For 11 crystals that contain silicon, the transverse speed of sound and maximum zone-centre phonon frequency without LO shift below were calculated with PBEsol using VASP 6.6.1.

```
crystal            transverse speed of sound (km/s)  max. phonon at Γ, no LO shift (cm⁻¹)
IrSi (P2_13)                                   2.60                                   356
ScSi (Cmcm)                                    4.62                                   400
Si3GeSn2 (Imm2)                                3.09                                   425
TiSi2 (Cmcm)                                   5.31                                   467
Si11Sn (P3m1)                                  4.22                                   490
HfPdRuSi2 (I-4m2)                              3.01                                   562
Rb2SiF6 (Fm-3m)                                1.60                                   718
MgSiO3 (R32)                                   5.81                                   817
HfSi5N8 (R-3m)                                 5.86                                   937
Si2PbN4 (P2_1/m)                               2.85                                   995
YScSi2O7 (C2)                                  4.12                                  1053
```

The maximum zone-centre phonon frequency without LO shift ranges from 356 cm⁻¹ for IrSi to 1053 cm⁻¹ for YScSi2O7. No clear link between transverse speed of sound and maximum zone-centre phonon frequency without LO shift appears here.